Distance to the site's neighbours and substitution energy of aluminium-doped crystals: calculated values

We calculated the distance to the site's neighbours and substitution energy of 17 aluminium-doped crystals with r2SCAN, running VASP, and the values are set out in the table below.

```
crystal     crystal structure                      defect  mean distance to neighbours (Å)  substitution energy (eV)
Si3GeO8                    C2  Al-doped, cell of 24 atoms                           1.7316                      2.68
Si3N4                  P6_3/m  Al-doped, cell of 28 atoms                           1.8280                      1.42
Cr2CdO4                spinel  Al-doped, cell of 28 atoms                           1.8370                     -2.42
HfGe5N8                   I-4  Al-doped, cell of 28 atoms                           1.9087                     -1.64
SiGe3O8                   R-3  Al-doped, cell of 24 atoms                           1.9396                     -2.39
WSiC2                  P6_3mc  Al-doped, cell of 32 atoms                           2.0246                     -0.06
TiN                 rock salt  Al-doped, cell of 32 atoms                           2.0446                      1.49
Y2ScGaN4                 R-3m  Al-doped, cell of 32 atoms                           2.2057                      1.62
Y3Sc4N7                   R3m  Al-doped, cell of 42 atoms                           2.2489                      2.48
Cu2ZnSnSe4              I-42m  Al-doped, cell of 32 atoms                           2.4249                     -0.11
Si3Sn                    P3m1  Al-doped, cell of 36 atoms                           2.4317                     -0.20
MoSn3S8                  R-3m  Al-doped, cell of 24 atoms                           2.4565                     -1.43
ZrPdSn           half-Heusler  Al-doped, cell of 24 atoms                           2.6926                      0.86
ZrCuSi2                P4/nmm  Al-doped, cell of 32 atoms                           2.7664                      0.44
TiTaSi2                 P-6m2  Al-doped, cell of 36 atoms                           2.8014                      0.09
GeSb2Te4                 R-3m  Al-doped, cell of 28 atoms                           2.8619                     -1.07
Nb3Ge                   Pm-3n  Al-doped, cell of 32 atoms                           2.8961                      0.41
```

Across these crystals, the distance to the site's neighbours did not follow the substitution energy in any recognisable way. Crystals that contain oxygen, of which there were 3, had a mean distance to the site's neighbours of 1.8361 Å, compared with 2.3994 Å for all others. Of all the crystals listed, Al-doped Nb3Ge had the largest distance to the site's neighbours and Al-doped Si3GeO8 the smallest.

Each defect was neutral, and its energy was taken relative to the pure elements with which atoms were exchanged.